Values of shear modulus and formation energy for crystals of space group Pm that contain phosphorus

This table contains calculated shear modulus and formation energy for 11 crystals of space group Pm that contain phosphorus. Method: PET-OMat-S. Code: UPET 0.3.1. The column of mean atomic mass is obtained directly from the composition.

| crystal | shear modulus (GPa) | formation energy (eV/atom) | mean atomic mass (u) |
|---|---|---|---|
| Ga6In6SbAs2P9 | 35 | −0.266 | 69 |
| Sc3B5P8 | 54 | −0.401 | 27 |
| Al2Ga4Sb3P3 | 34 | −0.238 | 66 |
| AlGaIn4P6 | 35 | −0.313 | 62 |
| Ta2VMoP4 | 96 | −0.734 | 79 |
| Al4AsP3 | 45 | −0.588 | 34 |
| AlInAsP | 35 | −0.377 | 62 |
| Ga3SbAsP | 37 | −0.262 | 73 |
| Zr4AsP7 | 80 | −0.949 | 55 |
| Ga3In3SbAs4P | 29 | −0.226 | 84 |
| BeGeAsP | 50 | −0.167 | 47 |

The table shows a broad inverse relation between shear modulus and formation energy: a higher shear modulus usually accompanies a lower formation energy. Counter to this, BeGeAsP combines a higher shear modulus than Ga6In6SbAs2P9 (50 GPa against 35 GPa) with a higher formation energy (−0.167 eV/atom against −0.266 eV/atom).

Ga3SbAsP and AlGaIn4P6 also depart from the tendency. Ga3SbAsP has the higher shear modulus (37 GPa against 35 GPa), but its formation energy, −0.262 eV/atom, is higher than that of AlGaIn4P6, −0.313 eV/atom. The 5 crystals that contain gallium have a mean shear modulus of 34 GPa, the remaining ones 60 GPa.